### Films with (110) faces and their calculated mean nearest-neighbour distance and surface energy

Below are the mean nearest-neighbour distance and surface energy of 15 films with (110) faces. All values were calculated at the PET-MAD-S 1.6 level with UPET.

```
crystal        crystal structure    film  mean nearest-neighbour distance (Å)  surface energy (J/m²)
NaCl(110)              rock salt  12.1 Å                                 2.73                  0.391
Na3Bi(110)                 Fm-3m   8.1 Å                                 3.15                  0.409
InSb(110)            zinc blende  11.5 Å                                 2.82                  0.468
GaAs(110)            zinc blende  18.4 Å                                 2.44                  0.657
Ga3AsP2(110)              Cmc2_1  11.4 Å                                 2.35                  0.716
MgF2(110)                 rutile  16.4 Å                                 1.96                  0.781
AlAs(110)            zinc blende  10.0 Å                                 2.44                  0.840
CaSe(110)              rock salt   6.2 Å                                 2.92                  0.972
ScInN2(110)               P4/mmm   4.5 Å                                 2.20                  1.089
Th3LaZn2(110)               Fmm2   7.3 Å                                 2.99                  1.171
Al2Pt(110)          antifluorite   8.4 Å                                 2.48                  1.435
WGe2(110)                 I4/mmm  14.0 Å                                 2.61                  1.484
InN(110)             zinc blende   7.1 Å                                 2.10                  1.486
Cu(110)                      fcc  10.1 Å                                 2.46                  1.861
ZrOs(110)              CsCl type  11.6 Å                                 2.77                  2.606
```

The mean nearest-neighbour distance and the surface energy vary largely independently of each other in these data. Of the crystals listed, ZrOs(110) has the highest surface energy, at 2.606 J/m², while NaCl(110) has the lowest, at 0.391 J/m². Although the mean nearest-neighbour distance is almost identical for GaAs(110) (2.44 Å) and Cu(110) (2.46 Å), the surface energy differs markedly: 0.657 J/m² against 1.861 J/m².